Worked example: gap between filled and empty levels and maximum atomic spin moment of point defects in crystals that contain oxygen

We start from 9 point defects in crystals that contain oxygen. For each of them the table gives the gap between filled and empty levels and maximum atomic spin moment, calculated at the DD-RSH-CAM level with VASP 6.6.1. Before the calculations, all structures were relaxed with a different method, r2SCAN.

```
crystal   crystal structure                      defect  gap between filled and empty levels (eV)  max. spin moment of an atom (μB)
TiO2                   Pnma   P-doped, cell of 24 atoms                                       1.6                              0.39
InGaZnO4                R3m  Sr-doped, cell of 28 atoms                                       0.0                              0.11
YAlO3                  Pnma  Pb-doped, cell of 40 atoms                                       2.5                              0.36
V2O5                   Pmmn  Zr-doped, cell of 28 atoms                                       4.3                              0.78
LiTaO3                  R3c  Al-doped, cell of 40 atoms                                       2.4                              0.58
HfO2                 P2_1/c  Na-doped, cell of 24 atoms                                       3.6                              0.77
LiNbO3                  R3c  Ca-doped, cell of 40 atoms                                       4.1                              0.76
MgSiO3                 C2/c                      25% Sb                                       3.5                              0.32
MgO2                   Pa-3  Te-doped, cell of 48 atoms                                       2.3                              0.37
```

Crystals with a larger maximum atomic spin moment mostly have a larger gap between filled and empty levels as well, although this is a tendency rather than a strict rule. A counterexample is found in P-doped TiO2 and MgSiO3 with 25% Sb: 0.39 μB against 0.32 μB in maximum atomic spin moment, so P-doped TiO2 has the larger maximum atomic spin moment, but 1.6 eV against 3.5 eV in gap between filled and empty levels, so its gap between filled and empty levels is smaller.